The table lists 6 crystals of space group P6_3mc with their lattice parameter a and longitudinal speed of sound. All values were calculated with PBE in Quantum ESPRESSO.

| crystal | a (Å) | longitudinal speed of sound (km/s) |
|---|---|---|
| SiC | 3.0947 | 12.051 |
| TiSiC2 | 3.2376 | 8.916 |
| ZrSiC2 | 3.3769 | 7.058 |
| Ga2InN3 | 3.3316 | 6.382 |
| HfSiC2 | 3.3676 | 5.763 |
| BaIn2SbP | 4.4696 | 3.585 |

Of all crystals in the table, SiC has the highest longitudinal speed of sound and BaIn2SbP the lowest. Crystals with a higher longitudinal speed of sound mostly have a smaller lattice parameter a. ZrSiC2 and Ga2InN3 go against this. ZrSiC2 has a higher longitudinal speed of sound (7.058 km/s against 6.382 km/s), yet its lattice parameter a is larger (3.3769 Å against 3.3316 Å). Consider the series TiSiC2 8.916 km/s, ZrSiC2 7.058 km/s, HfSiC2 5.763 km/s. One element moves down its group, and the longitudinal speed of sound goes down each time.